The mean nearest-neighbour distance and Fermi velocity of crystals that contain rhodium

The following table holds results for 14 crystals that contain rhodium, namely their mean nearest-neighbour distance and Fermi velocity. These were computed with r2SCAN+rVV10 in the unnamed plane-wave code.

```
crystal            mean nearest-neighbour distance (Å)  mean Fermi velocity (×10⁵ m/s)
AlCuRh2 (P4/mmm)                                 2.553                             2.9
TiAlCuRh (F-43m)                                 2.611                             3.1
TaCo2Rh (P4/mmm)                                 2.603                             3.6
CuRh (WC type)                                   2.612                             3.8
LuMnRh2 (Heusler)                                2.752                             4.3
Al2RhIr (Heusler)                                2.580                             4.7
CoRh (WC type)                                   2.573                             4.7
AlRh (WC type)                                   2.539                             5.2
AlRh (CsCl type)                                 2.573                             5.7
NbAlRh2 (P4/mmm)                                 2.616                             6.1
MnRh2Sn (Heusler)                                2.698                             6.2
In2Rh (P4/mmm)                                   2.732                             7.6
RhW (P4/mmm)                                     2.728                             8.0
Al2RhRu (Heusler)                                2.572                             9.0
```

Of the crystals in the table, Al2RhRu has the highest Fermi velocity, at 9.0 ×10⁵ m/s, and AlCuRh2 has the lowest, at 2.9 ×10⁵ m/s. Knowing the Fermi velocity of a crystal in this set says little about its mean nearest-neighbour distance. If only the 3 crystals that contain copper are considered, the mean Fermi velocity is 3.3 ×10⁵ m/s. The remaining crystals give a mean of 5.9 ×10⁵ m/s.